Calculations with PET-MAD-S 1.6 in UPET supply the maximum zone-centre phonon frequency without LO shift and transverse speed of sound of the 10 crystals of space group Imm2 shown below.

```
crystal      max. phonon at Γ, no LO shift (cm⁻¹)  transverse speed of sound (km/s)
InAu2Sb3                                    171.7                              1.21
GaIn2Bi3                                    173.7                              1.64
GaIn2Sb3                                    202.9                              2.05
Al2GaBi2P                                   406.9                              2.26
GaIn2As3                                    241.3                              2.33
Al2Ga2InAs5                                 382.0                              2.78
GaIn2P3                                     357.9                              2.83
GaIn2N3                                     629.5                              3.19
Ga2In3N5                                    661.3                              3.29
TaSi4C5                                     864.0                              4.86
```

Taken as a whole, the table shows a higher transverse speed of sound for crystals whose maximum zone-centre phonon frequency without LO shift is higher. An exception is found in Al2GaBi2P and GaIn2P3. The maximum zone-centre phonon frequency without LO shift of Al2GaBi2P is higher (406.9 cm⁻¹ against 357.9 cm⁻¹), but its transverse speed of sound, at 2.26 km/s, is lower than that of GaIn2P3, at 2.83 km/s. The values of transverse speed of sound lie between 1.21 km/s, found for InAu2Sb3, and 4.86 km/s, found for TaSi4C5.